The table below lists the basal-plane Drude plasma energy and Debye temperature of 13 crystals of space group P-6m2 that contain carbon, all calculated with PBEsol in the unnamed plane-wave code.

```
crystal   basal-plane Drude plasma energy (eV)  elastic Debye temperature (K)
Nb2SiC                                   3.606                         471.11
W2SiC                                    3.652                         516.19
HfAlC2                                   3.206                         415.95
Nb2MoCN2                                 3.497                         735.32
Ta2WCN2                                  2.814                         566.33
AlWC2                                    5.521                         509.66
V2CN                                     3.827                         695.55
TaMoC2                                   5.169                         613.94
Mo2SiC                                   3.624                         649.00
TiMo2CN2                                 3.312                         845.48
W2MoC3                                   3.759                         689.23
NbW2CN2                                  4.726                         656.49
Mo2AlC                                   5.099                         587.20
```

Debye temperature and basal-plane Drude plasma energy don't follow each other in any obvious way here. The Debye temperature hardly differs between W2SiC (516.19 K) and AlWC2 (509.66 K), yet the basal-plane Drude plasma energy does: 3.652 eV against 5.521 eV.